Calculated minimum direct gap, density and mean nearest-neighbour distance of crystals of three elements

Here are the minimum direct gap, density and mean nearest-neighbour distance of 9 crystals of three elements, as obtained from HSE06 calculations with VASP.

```json
[
  {"crystal": "Sr2CaS3 (P-3m1)", "minimum direct gap (eV)": 4.06, "density (g/cm³)": 3.3, "mean nearest-neighbour distance (Å)": 2.95},
  {"crystal": "Ge2Bi2Te5 (Cm)", "minimum direct gap (eV)": 0.60, "density (g/cm³)": 6.7, "mean nearest-neighbour distance (Å)": 2.84},
  {"crystal": "GaAgTe2 (I-42d)", "minimum direct gap (eV)": 1.19, "density (g/cm³)": 5.8, "mean nearest-neighbour distance (Å)": 2.68},
  {"crystal": "RbNbO3 (P4mm)", "minimum direct gap (eV)": 4.15, "density (g/cm³)": 4.5, "mean nearest-neighbour distance (Å)": 2.08},
  {"crystal": "Mg5TeSe4 (I4/m)", "minimum direct gap (eV)": 2.45, "density (g/cm³)": 4.4, "mean nearest-neighbour distance (Å)": 2.68},
  {"crystal": "Al2InAs3 (I-4m2)", "minimum direct gap (eV)": 1.88, "density (g/cm³)": 4.4, "mean nearest-neighbour distance (Å)": 2.49},
  {"crystal": "HfSi5N8 (I-4)", "minimum direct gap (eV)": 4.84, "density (g/cm³)": 4.9, "mean nearest-neighbour distance (Å)": 1.75},
  {"crystal": "K2CO3 (P6_3/mcm)", "minimum direct gap (eV)": 6.02, "density (g/cm³)": 2.5, "mean nearest-neighbour distance (Å)": 1.79},
  {"crystal": "Mg3Hg2Se5 (I-4m2)", "minimum direct gap (eV)": 1.44, "density (g/cm³)": 5.2, "mean nearest-neighbour distance (Å)": 2.61}
]
```

The density and the minimum direct gap tend to move in opposite directions in this table. An exception to this is HfSi5N8 compared with Mg5TeSe4. Its density is higher (4.9 g/cm³ against 4.4 g/cm³), and still its minimum direct gap (4.84 eV) is larger than that of Mg5TeSe4 (2.45 eV). The density ranges from 2.5 g/cm³ for K2CO3 up to 6.7 g/cm³ for Ge2Bi2Te5. For the 3 crystals that contain tellurium, the mean density comes to 5.6 g/cm³, compared with 4.1 g/cm³ for all other entries.